# Computed effective hole mass and refractive index at 193 nm, crystals that contain beryllium

For 7 crystals that contain beryllium, the effective hole mass and refractive index at 193 nm below were calculated with PBEsol in VASP 6.6.1.

| crystal | hole mass (mₑ) | refractive index at 193 nm |
|---|---|---|
| ZnBeSi2As4 (I-42m) | 0.2 | 1.300 |
| Mg3BeGe4P8 (C2) | 0.3 | 1.519 |
| MgBe3Ge4P8 (C2) | 0.3 | 1.439 |
| Zn3Be2TeS4 (R3m) | 0.4 | 2.452 |
| Be8S7O (Imm2) | 0.7 | 3.717 |
| Be4SO3 (Imma) | 0.8 | 2.761 |
| BeO (P4_2/mnm) | 1.2 | 1.951 |

Crystals with a higher refractive index at 193 nm mostly have a larger effective hole mass. Be8S7O breaks this tendency: its refractive index at 193 nm is higher than that of BeO (3.717 against 1.951), yet its effective hole mass is smaller (0.7 mₑ against 1.2 mₑ). Be8S7O has the highest refractive index at 193 nm in the table, 3.717. ZnBeSi2As4 has the lowest refractive index at 193 nm, 1.300.